The table lists the mean nearest-neighbour distance, formation energy and density of 9 crystals that contain nitrogen, calculated with PBEsol in VASP. The mean atomic mass follows directly from the formula and was not calculated.

\begin{tabular}{lrrrrr}
\hline
crystal & structure & mean nearest-neighbour distance (Å) & formation energy (eV/atom) & density (g/cm³) & mean atomic mass (u) \\
\hline
Ta2W2CN3 & Fmm2 & 2.19 & -0.8307 & 15.61 & 98.0 \\
Ta3VW2N6 & Pmm2 & 2.17 & -1.0336 & 14.29 & 87.1 \\
HfW3Mo2N6 & P-3m1 & 2.18 & -0.6729 & 13.72 & 83.8 \\
Ga5InSb3N3 & Cm & 2.14 & -0.0619 & 6.16 & 72.6 \\
Ga2In5N7 & R3m & 2.06 & -0.1312 & 6.72 & 58.0 \\
Ta2NbV3N6 & P-6 & 1.97 & -1.2849 & 9.27 & 57.6 \\
Nb2CN & Pmm2 & 2.18 & -0.9427 & 8.16 & 53.0 \\
SrCa2AsN & P4/mmm & 2.59 & -1.0713 & 3.78 & 51.3 \\
Nb3VC2N2 & R3m & 2.16 & -0.8841 & 7.73 & 47.7 \\
\hline
\end{tabular}

In most cases, the crystal with the higher density also has the higher mean atomic mass. This does not hold for Nb2CN and Ga5InSb3N3. The density of Nb2CN, 8.16 g/cm³, exceeds the 6.16 g/cm³ of Ga5InSb3N3, but the mean atomic mass of Nb2CN is lower: 53.0 u against 72.6 u. Volume per atom: 19.556 Å³ for Ga5InSb3N3, 10.780 Å³ for Nb2CN. Since density equals mean atomic mass over volume per atom, the larger volume of Ga5InSb3N3 makes it less dense than Nb2CN despite its heavier atoms. The 3 crystals that contain tungsten have a mean density of 14.54 g/cm³, the others one of 6.97 g/cm³. Of all entries, Ta2W2CN3 has the highest density and SrCa2AsN the lowest: 15.61 g/cm³ and 3.78 g/cm³.